## Volumes per atom across crystals that contain tantalum

This brief covers 10 crystals that contain tantalum. The volumes per atom in the table come from my r2SCAN calculations in the unnamed plane-wave code. The mean atomic mass is not a calculated result. It follows directly from the formula.

| crystal | structure | mean atomic mass (u) | volume per atom (Å³) |
|---|---|---|---|
| Ta3Ga | Cu3Au type | 153.14 | 17.2 |
| TaSn | P4/mmm | 149.83 | 19.6 |
| Ta3Si | Fm-3m | 142.73 | 16.6 |
| Ta2H | C222 | 120.97 | 12.9 |
| Ta4C3 | Pm-3m | 108.55 | 12.4 |
| TaN | WC type | 97.48 | 10.8 |
| TaN | Imm2 | 97.48 | 13.3 |
| TaSi2 | cubic Laves | 79.04 | 13.6 |
| TaSi2 | P6_422 | 79.04 | 14.4 |
| TaF3 | ReO3 type | 59.49 | 17.4 |

I find no clear link between the mean atomic mass and the volume per atom for these crystals. The largest volume per atom in the table belongs to TaSn, at 19.6 Å³, and the smallest to TaN (WC type), at 10.8 Å³.